Calculations with r2SCAN in GPAW 26.7.0 supplied the volume per atom and minimum direct gap of the 13 crystals of three elements shown in the table. Mean atomic masses in the table follow from the formulas and are not outputs of the calculations.

```
crystal   structure  mean atomic mass (u)  volume per atom (Å³)  minimum direct gap (eV)
Pb4SeS3        Pmmm                   125                  27.3                    0.584
NaBiSe2        R-3m                    97                  26.9                    1.593
Ga2HgSe4        I-4                    94                  26.2                    1.451
Ga2GeS        I-42d                    61                  22.2                    1.175
Sr2HgN2      I4/mmm                    81                  20.4                    1.248
CsAlO2        Fd-3m                    48                  16.9                    5.324
CuBiO2         Pma2                    76                  16.7                    1.200
GaB2As3        Imm2                    53                  16.4                    1.117
NaBiF4         R-3m                    51                  14.9                    4.988
GaB2P3         P3m1                    31                  14.5                    1.409
Li2ZnGe       F-43m                    38                  14.3                    0.908
HfZnN2     I4_1/amd                    68                  11.3                    2.231
ScAl3N4       Pm-3m                    23                   9.2                    2.610
```

The volume per atom ranges from 9.2 Å³ for ScAl3N4 to 27.3 Å³ for Pb4SeS3. The mean atomic mass and the volume per atom tend to rise together in this table. One departure from the trend concerns HfZnN2 and CsAlO2. The mean atomic mass is 68 u for HfZnN2 and 48 u for CsAlO2, while the volume per atom is 11.3 Å³ and 16.9 Å³ respectively, so the volume per atom of HfZnN2 is smaller. A mean volume per atom of 26.8 Å³ applies to the 3 crystals that contain selenium, while the rest average 15.7 Å³.